## Mean nearest-neighbour distance and density of crystals of space group P4_2/mmc

The mean nearest-neighbour distance and density shown here for 16 crystals of space group P4_2/mmc were obtained by calculation, with PBEsol as the method and VASP as the program. The mean atomic mass comes straight from the formula and is not an outcome of the calculations.

| crystal | mean nearest-neighbour distance (Å) | density (g/cm³) | mean atomic mass (u) |
|---|---|---|---|
| ZrF | 2.19 | 5.77 | 55.11 |
| LiPbAs | 2.62 | 5.88 | 96.35 |
| YPtBi | 2.92 | 10.74 | 164.32 |
| CuPbAs | 2.48 | 7.41 | 115.22 |
| KPbAs | 2.96 | 5.14 | 107.07 |
| AgGeAs | 2.55 | 6.45 | 85.14 |
| AlAgPtRu | 2.68 | 12.23 | 107.75 |
| TaO2F | 1.95 | 6.41 | 57.99 |
| LiO | 1.90 | 1.83 | 11.47 |
| AlCoGe | 2.41 | 6.11 | 52.85 |
| NaPbAs | 2.78 | 5.60 | 101.70 |
| CsKInAgCl6 | 2.76 | 3.67 | 60.74 |
| ZrPtGe | 2.69 | 10.04 | 119.64 |
| SbS2F | 2.39 | 3.07 | 51.22 |
| BaSrScTaO6 | 2.17 | 6.71 | 54.69 |
| TlAuPd2 | 2.80 | 15.10 | 153.55 |

The mean nearest-neighbour distance and the mean atomic mass tend to move together. A larger mean nearest-neighbour distance usually comes with a higher mean atomic mass, but not in every case. The tendency does not always hold. For CsKInAgCl6 the mean nearest-neighbour distance is 2.76 Å, for CuPbAs it is 2.48 Å. The mean atomic mass of CsKInAgCl6 is 60.74 u, which is lower than the 115.22 u of CuPbAs. With one element exchanged for its heavier group partner each time, the mean nearest-neighbour distance goes up throughout: LiPbAs 2.62 Å, NaPbAs 2.78 Å, KPbAs 2.96 Å.